Mean nearest-neighbour distance and density of states near the Fermi level of crystals that contain gold

The 8 crystals that contain gold in the table come with their mean nearest-neighbour distance and density of states near the Fermi level. These are LDA results from the unnamed code. Note on the mass column: these values come from the formulas, not from the calculations.

| crystal | mean nearest-neighbour distance (Å) | mean atomic mass (u) | DOS within 0.2 eV of the Fermi level (states/eV per atom) |
|---|---|---|---|
| Hf2Au (I4/mmm) | 2.91 | 184.65 | 0.36 |
| RbAu5 (P6/mmm) | 2.84 | 178.39 | 0.21 |
| AgAu2Pt (P-6m2) | 2.79 | 174.22 | 0.34 |
| In2Cu3Au3 (Amm2) | 2.64 | 126.40 | 0.33 |
| AgAuSn8 (C222) | 2.84 | 125.45 | 0.45 |
| CuAuSn8 (C222) | 2.75 | 121.02 | 0.45 |
| InAuO2 (P4/mmm) | 2.20 | 85.95 | 0.41 |
| MnAlNiAu (Pmmm) | 2.61 | 84.40 | 0.76 |

The highest density of states near the Fermi level in the table belongs to MnAlNiAu, at 0.76 states/eV per atom. The lowest belongs to RbAu5, at 0.21 states/eV per atom. On the whole, the density of states near the Fermi level is lower in crystals whose mean atomic mass is higher.

An example against the trend: Hf2Au has a mean atomic mass of 184.65 u, In2Cu3Au3 one of 126.40 u. The density of states near the Fermi level of Hf2Au is 0.36 states/eV per atom, which is higher than 0.33 states/eV per atom for In2Cu3Au3. InAuO2 has a mean atomic mass of 85.95 u and MnAlNiAu one of 84.40 u. Their density of states near the Fermi level values, 0.41 states/eV per atom and 0.76 states/eV per atom, lie well apart.